Calculated change in volume per atom and distance to the site's neighbours of point defects in crystals that contain titanium

SevenNet calculations with SevenNet-l3i5 provided the change in volume per atom and distance to the site's neighbours of the 8 point defects in crystals that contain titanium in the table.

| crystal | crystal structure | defect | change in volume (%) | mean distance to neighbours (Å) |
|---|---|---|---|---|
| Ti2CuAg | P4mm | Nb-doped, cell of 32 atoms | 0.435 | 2.923 |
| TiSi2 | Fddd | 6.25% Ga | 1.105 | 2.712 |
| Hf4TiC5 | R-3m | 20% B | 2.152 | 2.331 |
| Ti2Ta2NbC5 | R3m | 16.7% Hf | 0.677 | 2.267 |
| HfTi2NbN4 | P3m1 | Mo-doped, cell of 32 atoms | 0.291 | 2.179 |
| TiO2 | I4_1/amd | 25% Pd | 1.641 | 2.011 |
| TiSnO4 | I-4m2 | Ta-doped, cell of 30 atoms | -0.146 | 1.990 |
| TiSi2O6 | C222 | Ta-doped, cell of 36 atoms | 1.163 | 1.865 |

Of the crystals listed, Hf4TiC5 with 20% B has the largest change in volume per atom (2.152 %) and Ta-doped TiSnO4 the smallest (-0.146 %). For these crystals, the change in volume per atom and the distance to the site's neighbours appear unrelated.